This table holds calculated density of states near the Fermi level and mean nearest-neighbour distance for 11 crystals that contain arsenic. The method was r2SCAN+SOC, and the unnamed program. Mean atomic masses follow from the formulas alone and are not part of the computed results.

```
crystal              DOS within 0.2 eV of the Fermi level (states/eV per atom)  mean atomic mass (u)  mean nearest-neighbour distance (Å)
MoSiAs (P4/nmm)                                                           0.54                  66.3                               2.5612
BaPdAs (P-6m2)                                                            0.58                 106.2                               2.8339
Ga3SbAsP (P3m1)                                                           0.01                  72.8                               2.4391
Cu3AsS4 (P-43m)                                                           0.28                  49.2                               2.2728
W3As4 (I4/mmm)                                                            0.53                 121.6                               2.6165
NbSiAs (P4/nmm)                                                           0.18                  65.3                               2.6120
WSiAs (P4/nmm)                                                            0.49                  95.6                               2.5653
Ga3BAs3N (Cm)                                                             0.05                  57.3                               2.0408
TaSiAs (P4/nmm)                                                           0.22                  94.7                               2.6074
GaAs (rock salt)                                                          0.50                  72.3                               2.6654
ZrZn4As2P2 (P4/mmm)                                                       0.13                  62.7                               2.4666
```

Of all entries, BaPdAs has the highest density of states near the Fermi level (0.58 states/eV per atom) and Ga3SbAsP the lowest (0.01 states/eV per atom). The data show that a higher density of states near the Fermi level is usually found alongside a larger mean nearest-neighbour distance. An exception is found in NbSiAs and MoSiAs: the mean nearest-neighbour distance of NbSiAs is larger (2.6120 Å against 2.5612 Å), but its density of states near the Fermi level of 0.18 states/eV per atom is lower than the 0.54 states/eV per atom of MoSiAs.